Crystals of space group Imm2 and their isotopically pure lattice thermal conductivity at 300 K and mean nearest-neighbour distance

This table gives calculated isotopically pure lattice thermal conductivity at 300 K and mean nearest-neighbour distance for 11 crystals of space group Imm2. All values come from PET-MAD-S 1.6 calculations that we run in UPET.

```
crystal,"lattice thermal conductivity at 300 K, single isotopes (W/(m K))",mean nearest-neighbour distance (Å)
Cu2SnS3,5.4,2.32
Cu2GeS3,6.0,2.25
Cu2GeTe3,8.7,2.57
Ga2S3,13.2,2.25
Ga2In3As5,14.9,2.52
Ga5Sb2As3,19.3,2.49
Al5Sb2As3,31.4,2.51
Ga2In3P5,36.0,2.43
GaIn2P3,40.5,2.43
Al2GaP3,43.5,2.37
Ga2In3N5,59.5,2.02
```

Of all the crystals here, Ga2In3N5 shows the highest isotopically pure lattice thermal conductivity at 300 K, at 59.5 W/(m K), while Cu2SnS3 shows the lowest isotopically pure lattice thermal conductivity at 300 K, at 5.4 W/(m K). The isotopically pure lattice thermal conductivity at 300 K does not follow the mean nearest-neighbour distance in any clear way here. Averaged over the 3 crystals that contain copper, the isotopically pure lattice thermal conductivity at 300 K is 6.7 W/(m K). For the remaining crystals, the mean is 32.3 W/(m K).